For 10 carbon vacancies in crystals that contain carbon, the outward shift of the neighbours, defect formation energy and maximum shift of a host atom were calculated with SevenNet-0, using SevenNet, and the results are collected in the following table.

| crystal | crystal structure | defect | mean outward shift of neighbours (Å) | defect formation energy (eV) | max. shift of a host atom (Å) |
|---|---|---|---|---|---|
| Zr3TiWC5 | R3m | C vacancy (site 5 of 5), cell of 29 atoms | 0.10 | 0.36 | 0.17 |
| Hf2W2C3 | R-3m | C vacancy (next to 3 Hf and 3 W), cell of 27 atoms | 0.06 | 0.92 | 0.14 |
| Si5GeC6 | P3m1 | C vacancy (site 1 of 6), cell of 47 atoms | -0.01 | 1.10 | 0.17 |
| ZrNbCN | R3m | C vacancy, cell of 27 atoms | 0.06 | 1.18 | 0.09 |
| Ti3CN2 | P-3m1 | C vacancy, cell of 47 atoms | 0.09 | 1.20 | 0.09 |
| Nb2AsC | P6_3/mmc | C vacancy, cell of 31 atoms | 0.03 | 1.38 | 0.04 |
| Zr3TiC4 | Pm-3m | C vacancy (next to 6 Zr), cell of 31 atoms | 0.08 | 1.49 | 0.08 |
| Sc3AlC | Pm-3m | C vacancy, cell of 39 atoms | -0.01 | 2.11 | 0.08 |
| SiC | I-4m2 | C vacancy, +1% biaxial strain in the (001) plane, cell of 31 atoms | 0.04 | 2.43 | 0.04 |
| Ti2GeC | P6_3/mmc | C vacancy, cell of 31 atoms | 0.05 | 2.80 | 0.05 |

As a rule, though with some exceptions, the crystals with a higher defect formation energy are those with a smaller maximum shift of a host atom. One departure concerns the C vacancy in Sc3AlC and the C vacancy in Nb2AsC. With a defect formation energy of 2.11 eV, the C vacancy in Sc3AlC exceeds the C vacancy in Nb2AsC (1.38 eV), while its maximum shift of a host atom, at 0.08 Å, is larger than that of the C vacancy in Nb2AsC, at 0.04 Å. Of the crystals listed, the C vacancy in Ti2GeC has the highest defect formation energy, at 2.80 eV, and the C vacancy in Zr3TiWC5 the lowest defect formation energy, at 0.36 eV.

These defects are neutral. In each case the energy is for atoms exchanged with the pure elements.